**Density of states at the Fermi level, mean nearest-neighbour distance and surface energy in a set of films with (11-20) faces**

This section reports calculated density of states at the Fermi level, mean nearest-neighbour distance and surface energy for 6 films with (11-20) faces. All values come from PBE calculations carried out in the unnamed plane-wave code.

\begin{tabular}{lrrrrr}
\hline
crystal & crystal structure & film & DOS at the Fermi level (states/eV per atom) & mean nearest-neighbour distance (Å) & surface energy (J/m²) \\
\hline
MgPb(11-20) & R-3m & 8.9 Å & 0.54 & 3.1199 & 0.5 \\
Si9Pb(11-20) & R3m & 4.0 Å & 0.24 & 2.3650 & 0.8 \\
WN(11-20) & WC type & 5.7 Å & 0.28 & 2.1063 & 1.6 \\
Ag2O(11-20) & CdI2 type & 12.8 Å & 0.76 & 2.2874 & 0.8 \\
Si2GeC(11-20) & R3m & 6.9 Å & 0.29 & 2.0085 & 0.5 \\
ScNbC2(11-20) & R-3m & 4.8 Å & 0.54 & 2.1743 & 3.1 \\
\hline
\end{tabular}

There is no evident trend linking the density of states at the Fermi level to the mean nearest-neighbour distance across these entries.